For 7 sheets that contain bismuth, the table gives the net spin moment per atom and density of states near the Fermi level obtained from PBEsol calculations in VASP.

```
crystal    net moment per atom (μB)  DOS within 0.2 eV of the Fermi level (states/eV per atom)
Fe2BiCl                        1.28                                                        0.5
FeBiSbTe4                      0.54                                                        0.8
CoBiSbTe4                      0.15                                                        0.4
CoBi2Te4                       0.14                                                        0.4
VBiSb2Br2                      0.14                                                        0.6
TiBi3Te6                       0.10                                                        0.5
NiBiSbTe4                      0.00                                                        0.7
```

The largest net spin moment per atom in the table belongs to Fe2BiCl (1.28 μB), the smallest to NiBiSbTe4 (0.00 μB). In this table, the net spin moment per atom and the density of states near the Fermi level show no clear relation.